Computed values for crystals that contain sulfur: elastic constant C13, Young's modulus and elastic constant C11

The table lists the elastic constant C13, Young's modulus and elastic constant C11 of 9 crystals that contain sulfur. All values were calculated with rVV10 in the unnamed code.

| crystal | C13 (GPa) | Young's modulus (GPa) | C11 (GPa) |
|---|---|---|---|
| InGe2BiS5 (P3m1) | 26.07 | 41.0 | 78 |
| Sc2Ge2Se3S2 (P-3m1) | 22.41 | 61.3 | 99 |
| Ga2CoS4 (P-3m1) | 18.30 | 57.8 | 116 |
| TiSnSeS3 (P3m1) | 13.53 | 51.1 | 118 |
| HfSnSeS3 (P3m1) | 12.55 | 52.1 | 119 |
| Hf3NbS8 (P-3m1) | 11.63 | 65.8 | 137 |
| Hf3MoS8 (P-3m1) | 12.26 | 67.7 | 140 |
| TaNbS4 (P-6m2) | 11.82 | 77.6 | 179 |
| WMoSe2S2 (P-6m2) | 13.47 | 86.4 | 193 |

In most cases, a higher elastic constant C13 goes with a lower elastic constant C11. Exceptions may occur. Against this tendency, the elastic constant C11 of WMoSe2S2 (193 GPa) is higher than that of Hf3NbS8 (137 GPa), although WMoSe2S2 has a higher elastic constant C13 (13.47 GPa against 11.63 GPa).